Values of band gaps were calculated for 9 crystals of space group Cmcm that contain oxygen using r2SCAN+rVV10 in VASP 6.6.1 and are tabulated here. All structures had previously been relaxed with rev-vdW-DF2. Mean atomic masses are taken from the chemical formulas, not from the calculations.

```
crystal	mean atomic mass (u)	band gap (eV)
Ge3SO6	35	3.111
Ge2O3	39	2.509
Sn2O3	57	1.862
AgBiCl2O	81	1.480
Sb2O3	58	1.478
Pb2O3	92	1.077
Si2O3	21	0.924
MnSeO4	33	0.628
MoO3	36	0.326
```

The band gap and the mean atomic mass show no clear relation in this table. The largest and smallest values of band gap are found for Ge3SO6 (3.111 eV) and MoO3 (0.326 eV) respectively.